Calculations with PBE in VASP 6.6.1 were carried out for 12 point defects in crystals that contain sulfur, and the resulting outward shift of the neighbours, maximum shift of a host atom, gap between filled and empty levels and defect formation energy are tabulated below.

```
crystal     crystal structure                                                      defect  mean outward shift of neighbours (Å)  max. shift of a host atom (Å)  gap between filled and empty levels (eV)  defect formation energy (eV)
PtS2                        –                   S-on-Pt antisite, sheet, cell of 36 atoms                                 0.055                            0.1                                     0.890                         3.252
MgCdS2                   P3m1                                Cd vacancy, cell of 35 atoms                                -0.028                            0.1                                     0.000                         4.213
Mg3Zn3SeS5               P3m1            Se-on-S antisite (site 5 of 5), cell of 36 atoms                                 0.090                            0.1                                     1.781                         0.187
Ce2TeS2                 P-3m1                          S-on-Te antisite, cell of 30 atoms                                -0.124                            0.1                                     0.000                        -0.269
GaInAg2S4                 I-4                         Ag-on-Ga antisite, cell of 32 atoms                                 0.157                            0.2                                     0.000                         2.807
Sn2Pb3SeS4                 Cm                  Pb vacancy (site 3 of 3), cell of 29 atoms                                 0.167                            0.3                                     0.000                         1.613
ZnCd4Te3S2                R3m  S-on-Te antisite (next to 3 Cd and 1 Zn), cell of 30 atoms                                -0.223                            0.3                                     0.096                        -0.530
Mg2Hg3Te4S                 Cm            S-on-Te antisite (site 2 of 4), cell of 30 atoms                                -0.218                            0.4                                     0.184                        -0.102
Mg2ZnS3                  Immm            Zn-on-S antisite (site 2 of 2), cell of 30 atoms                                 0.102                            0.4                                     0.060                         4.489
Sn2SeS3                  Imm2                                Se vacancy, cell of 23 atoms                                 0.112                            0.4                                     0.377                         1.132
Cd5Se2S3                  R3m                   S vacancy (site 2 of 3), cell of 29 atoms                                -0.227                            0.6                                     0.875                         2.669
Ag4SeS                   Amm2                         Ag-on-Se antisite, cell of 24 atoms                                -0.025                            0.8                                     0.000                         2.012
```

With gap between filled and empty levels values of 0.890 eV and 0.875 eV, the S-on-Pt antisite in PtS2 and the S vacancy in Cd5Se2S3 are nearly matched, but the outward shift of the neighbours of the S-on-Pt antisite in PtS2 (0.055 Å) differs clearly from that of the S vacancy in Cd5Se2S3 (-0.227 Å). If the crystals are sorted by gap between filled and empty levels, the values of outward shift of the neighbours show no recognisable trend.

Each defect is neutral, and its energy is calculated for atoms exchanged with the pure elements.